This section reports the minimum direct gaps of 17 crystals of space group R3m that contain oxygen. The values were computed at the HSE06 level using VASP. Before these calculations, all structures were relaxed with PBEsol. The mean atomic mass is determined by the formula and does not depend on the calculations.

| crystal | mean atomic mass (u) | minimum direct gap (eV) |
|---|---|---|
| ZnGaTlO4 | 57.64 | 1.929 |
| NaSbSeO | 59.93 | 2.463 |
| LiSbSeO | 55.92 | 2.561 |
| BaSr2TiCrO8 | 41.57 | 2.744 |
| LuGaO3 | 58.54 | 2.961 |
| InGaZnO4 | 44.85 | 2.966 |
| ScZnInO4 | 41.31 | 3.496 |
| CsLiTaNbO6 | 50.97 | 4.176 |
| YZnGaO4 | 41.14 | 4.243 |
| MgAlInO4 | 32.87 | 4.502 |
| KNbO3 | 36.00 | 4.713 |
| AlGaO3 | 28.94 | 4.795 |
| ScZnAlO4 | 28.76 | 5.080 |
| LuScO3 | 53.58 | 5.265 |
| Sc2O3 | 27.58 | 5.325 |
| YAlO3 | 32.78 | 5.712 |
| ScAlO3 | 23.99 | 6.272 |

Crystals with a larger minimum direct gap tend to have a lower mean atomic mass. LuScO3 and YZnGaO4 run against this tendency. LuScO3 has the larger minimum direct gap (5.265 eV against 4.243 eV), yet its mean atomic mass is higher (53.58 u against 41.14 u). LuScO3 and Sc2O3 have nearly the same minimum direct gap, at 5.265 eV and 5.325 eV. Their mean atomic masses, however, differ clearly: 53.58 u and 27.58 u.